Below are 10 crystals that contain thallium with their elastic constant C44, elastic constant C12, mean nearest-neighbour distance and Young's modulus. We computed them with SevenNet-0, using SevenNet 0.13.0.

```
crystal     structure  C44 (GPa)  C12 (GPa)  mean nearest-neighbour distance (Å)  Young's modulus (GPa)
Tl2BrF         P4/mmm          3       21.5                                 3.14                   17.6
Y3ZnTlP4        P-43m          4       33.7                                 2.64                   18.1
Ba4TlCdSn2       R-3m          5       15.7                                 3.69                   14.5
Zr3Tl           Pm-3n          6       64.8                                 2.93                   40.2
Tl2AgAuO4       P-6m2          6       60.4                                 2.14                   45.7
TiTl2F6         P-3m1          8       26.8                                 2.14                   19.0
In3TlAs4         P3m1         14       33.2                                 2.68                   39.0
InTlS2       P6_3/mmc         14       31.6                                 2.81                   44.1
LiTlF4           R-3m         31       61.4                                 2.09                   38.4
YTlO3             R32         36      114.3                                 2.26                  100.2
```

In elastic constant C12, Ba4TlCdSn2 sits at the bottom with 15.7 GPa. YTlO3 sits at the top with 114.3 GPa. The Young's modulus and the elastic constant C12 mostly go together: a higher Young's modulus usually means a higher elastic constant C12. InTlS2 is an exception. Its Young's modulus is higher than that of LiTlF4 (44.1 GPa against 38.4 GPa), but its elastic constant C12 is lower (31.6 GPa against 61.4 GPa).